Surface energy and density of states near the Fermi level for films that contain tungsten

This table holds calculated surface energy and density of states near the Fermi level of 12 films that contain tungsten. Method: PBE, program: VASP 6.6.1.

\begin{tabular}{lrrrr}
\hline
crystal & crystal structure & film & surface energy (J/m²) & DOS within 0.2 eV of the Fermi level (states/eV per atom) \\
\hline
ZrWTe8(100) & P422 & 6.6 Å & 0.130 & 0.739 \\
WPb2(0001) & P6\_222 & 7.6 Å & 0.576 & 1.339 \\
AlW2Si3(110) & P4mm & 4.6 Å & 2.074 & 0.568 \\
WMoSi4(100) & Cmmm & 6.8 Å & 2.211 & 0.666 \\
W2MoSi6(001) & C2/m & 4.5 Å & 2.370 & 0.552 \\
TaW2CN2(010) & Amm2 & 13.2 Å & 2.379 & 0.284 \\
Zr3RuW2Si3(010) & Amm2 & 12.2 Å & 2.599 & 0.770 \\
VWN2(100) & Imm2 & 4.2 Å & 2.747 & 0.921 \\
NbW2Mo2(010) & Cm & 4.5 Å & 2.830 & 1.187 \\
W3Mo(010) & Immm & 4.5 Å & 3.004 & 1.007 \\
NbW2Mo(010) & Imm2 & 6.8 Å & 3.015 & 0.997 \\
TiW5(010) & Cmmm & 13.5 Å & 3.131 & 0.647 \\
\hline
\end{tabular}

Between the surface energy and the density of states near the Fermi level of these crystals no clear connection appears. The highest surface energy belongs to TiW5(010) (3.131 J/m²), the lowest to ZrWTe8(100) (0.130 J/m²).